## Indium-doped crystals: maximum gap near the Fermi level, substitution energy, change in volume per atom and distance to the site's neighbours

For 7 indium-doped crystals, the table gives maximum gap near the Fermi level, substitution energy, change in volume per atom and distance to the site's neighbours. The values come from r2SCAN calculations run in VASP 6.6.1.

| crystal | crystal structure | defect | max. gap near the Fermi level (eV) | substitution energy (eV) | change in volume (%) | mean distance to neighbours (Å) |
|---|---|---|---|---|---|---|
| Ge2SnTe3 | Cm | In-doped, cell of 24 atoms | 0.27 | -0.08 | -1.1 | 3.165 |
| HfSnS4 | Imma | In-doped, cell of 24 atoms | 0.84 | 4.42 | 0.5 | 2.629 |
| AlTlS2 | P6_3/mmc | In-doped, cell of 32 atoms | 0.44 | 1.39 | 2.2 | 2.580 |
| ZnHgS2 | P3m1 | In-doped, cell of 36 atoms | 0.66 | 1.15 | 2.5 | 2.580 |
| TiCd2SnO6 | R3 | In-doped, cell of 40 atoms | 2.62 | 0.25 | 0.1 | 2.229 |
| Si7SnC8 | F-43m | In-doped, cell of 32 atoms | 1.67 | 3.59 | 2.7 | 2.174 |
| GeC | R3m | In-doped, cell of 30 atoms | 1.99 | 2.36 | 2.4 | 2.171 |

The largest maximum gap near the Fermi level in the table belongs to In-doped TiCd2SnO6, at 2.62 eV, and the smallest to In-doped Ge2SnTe3, at 0.27 eV. Crystals with a larger maximum gap near the Fermi level mostly have a smaller distance to the site's neighbours. The trend does not hold for In-doped HfSnS4 and In-doped AlTlS2. Although the maximum gap near the Fermi level of In-doped HfSnS4 is larger (0.84 eV versus 0.44 eV), its distance to the site's neighbours is larger (2.629 Å versus 2.580 Å). The 3 crystals that contain sulfur have a mean maximum gap near the Fermi level of 0.65 eV, the others one of 1.64 eV. All defects are neutral. Their energies refer to atoms exchanged with the pure elements.